Calculated density of states near the Fermi level and distance to the site's neighbours of point defects in crystals that contain gold

Below are 10 point defects in crystals that contain gold. Their density of states near the Fermi level and distance to the site's neighbours were computed at the PBEsol level with Quantum ESPRESSO.

| crystal | crystal structure | defect | DOS within 0.4 eV of the Fermi level (states/eV per atom) | mean distance to neighbours (Å) |
|---|---|---|---|---|
| InAuO2 | R-3m | 7.14% N | 0.26 | 2.09 |
| YAgAu4 | F-43m | Cd-doped, cell of 24 atoms | 0.47 | 2.72 |
| Au | bcc | Mn-doped, cell of 32 atoms | 0.48 | 2.73 |
| AuPt | R-3m | Ni-doped, cell of 32 atoms | 0.73 | 2.78 |
| Au3Sn2Sb4 | P-3m1 | 25% Ga | 0.38 | 2.81 |
| Ta3Au | Pm-3n | 12.5% Zn | 1.03 | 2.83 |
| AuPd | P4/mmm | In-doped, cell of 32 atoms | 0.59 | 2.83 |
| Ga2InAu2 | P6_3/mmc | 8.33% Cd | 0.32 | 2.84 |
| Cd3Au | Cu3Au type | Pt-doped, cell of 32 atoms | 0.25 | 2.96 |
| AuSbTe2 | R3m | Pb-doped, cell of 28 atoms | 0.54 | 3.08 |

We look for a trend between the density of states near the Fermi level and the distance to the site's neighbours. This table shows none.